Table of ionisation energy, electron affinity and band gap for films that contain magnesium

Calculations with HSEsol in VASP give the ionisation energy, electron affinity and band gap for each of the 7 films that contain magnesium in the table. All crystal structures had first been relaxed with HSE06, and the calculations start from these.

| crystal | crystal structure | film | ionisation energy (eV) | electron affinity (eV) | band gap (eV) |
|---|---|---|---|---|---|
| MgS(11-20) | wurtzite | 18.1 Å | 7.20 | 2.79 | 4.4 |
| Mg2ZnCdO4(11-20) | P3m1 | 5.0 Å | 6.41 | 3.34 | 3.1 |
| MgCN2(11-20) | P6_3/mmc | 6.5 Å | 6.32 | 1.71 | 4.6 |
| Mg2Zn2HgSe5(100) | I-4m2 | 8.3 Å | 6.13 | 3.92 | 2.2 |
| Mg6Se5S(010) | C2/m | 11.5 Å | 5.61 | 3.51 | 2.1 |
| MgSnPbSe3(11-20) | P3m1 | 6.2 Å | 4.92 | 4.02 | 0.9 |
| Sr2MgSb2(010) | Cmc2_1 | 8.8 Å | 3.39 | 2.07 | 1.3 |

The ionisation energy mostly follows the band gap: crystals with a larger band gap generally show a higher ionisation energy. The trend does not hold for MgCN2(11-20) and MgS(11-20). Although MgCN2(11-20) has the larger band gap, 4.6 eV compared with 4.4 eV, its ionisation energy of 6.32 eV is lower than that of MgS(11-20), 7.20 eV.